The following 6 crystals of four elements are listed with their transverse speed of sound, longitudinal speed of sound, maximum zone-centre phonon frequency without LO shift and Poisson's ratio, as calculated in UPET with PET-OMAD-S+D3(BJ).

<table>
<tr><th>crystal</th><th>structure</th><th>transverse speed of sound (km/s)</th><th>longitudinal speed of sound (km/s)</th><th>max. phonon at Γ, no LO shift (cm⁻¹)</th><th>Poisson's ratio</th></tr>
<tr><td>Mg5Te2Se2S</td><td>Imm2</td><td>1.8</td><td>4.16</td><td>336</td><td>0.39</td></tr>
<tr><td>MgZn5Te3S3</td><td>P3m1</td><td>2.2</td><td>4.36</td><td>374</td><td>0.33</td></tr>
<tr><td>YAl2In2N5</td><td>Cm</td><td>3.1</td><td>6.34</td><td>705</td><td>0.35</td></tr>
<tr><td>Al6GaAs6P</td><td>Imm2</td><td>3.1</td><td>5.65</td><td>441</td><td>0.29</td></tr>
<tr><td>YSc2AlN4</td><td>Cmmm</td><td>5.3</td><td>8.89</td><td>660</td><td>0.23</td></tr>
<tr><td>Sc2Al3GaN6</td><td>Amm2</td><td>6.1</td><td>9.89</td><td>707</td><td>0.20</td></tr>
</table>

As a tendency, maximum zone-centre phonon frequency without LO shift is higher in crystals whose longitudinal speed of sound is higher. Compare YSc2AlN4 and YAl2In2N5: longitudinal speed of sound 8.89 km/s against 6.34 km/s, maximum zone-centre phonon frequency without LO shift 660 cm⁻¹ against 705 cm⁻¹. Here the higher longitudinal speed of sound comes with a maximum zone-centre phonon frequency without LO shift that is lower.